### Survey of defect formation energy, outward shift of the neighbours, density of states near the Fermi level and maximum shift of a host atom across point defects in crystals that contain molybdenum

This table reports calculated defect formation energy, outward shift of the neighbours, density of states near the Fermi level and maximum shift of a host atom for 12 point defects in crystals that contain molybdenum. All values come from PBE+D3(BJ) calculations performed in the unnamed plane-wave code.

| crystal | crystal structure | defect | defect formation energy (eV) | mean outward shift of neighbours (Å) | DOS within 0.4 eV of the Fermi level (states/eV per atom) | max. shift of a host atom (Å) |
|---|---|---|---|---|---|---|
| TiMoTe2Se2 | P3m1 | Te vacancy (next to 3 Ti), cell of 23 atoms | 1.207 | 0.26 | 0.34 | 0.687 |
| ReMo3S8 | Imm2 | S vacancy (site 4 of 4), cell of 23 atoms | 2.000 | 0.05 | 0.19 | 0.153 |
| VMoS4 | P-6m2 | S vacancy (next to 3 V), cell of 23 atoms | 2.048 | 0.19 | 0.24 | 0.521 |
| W2Mo2Te7Se | Pm | Te-on-W antisite (next to 2 Mo and 6 Te), cell of 24 atoms | 2.073 | 0.22 | 0.38 | 0.573 |
| WMoTe4 | P2_1/m | Mo vacancy, cell of 23 atoms | 2.203 | 0.01 | 0.44 | 0.603 |
| VMoTe2S2 | P3m1 | Te vacancy (next to 3 Mo), cell of 23 atoms | 2.380 | -0.06 | 0.46 | 0.080 |
| TiReMo2S8 | Pmm2 | S vacancy (next to 1 Mo and 2 Ti), cell of 23 atoms | 2.574 | 0.13 | 0.38 | 0.328 |
| NbMoS4 | P-6m2 | S vacancy (next to 3 Nb), +3% biaxial strain in the (0001) plane, cell of 23 atoms | 2.805 | 0.15 | 0.25 | 0.399 |
| TaMo3Se2S6 | Imm2 | Se vacancy, cell of 23 atoms | 3.001 | -0.04 | 0.30 | 0.045 |
| TaMo3S8 | Pmm2 | S vacancy (site 1 of 4), cell of 23 atoms | 3.473 | -0.02 | 0.32 | 0.043 |
| TaMoSe4 | P-6m2 | Ta vacancy, cell of 23 atoms | 3.987 | -0.01 | 0.30 | 0.096 |
| Ta2WMoS8 | Cm | Ta vacancy (site 1 of 2), cell of 23 atoms | 6.136 | 0.08 | 0.39 | 0.643 |

Of all entries, the Te vacancy in VMoTe2S2 has the highest density of states near the Fermi level and the S vacancy in ReMo3S8 the lowest density of states near the Fermi level, at 0.46 states/eV per atom and 0.19 states/eV per atom respectively. No clear relation between maximum shift of a host atom and density of states near the Fermi level is apparent in this table. The defects are neutral, and their energies refer to atoms exchanged with the pure elements.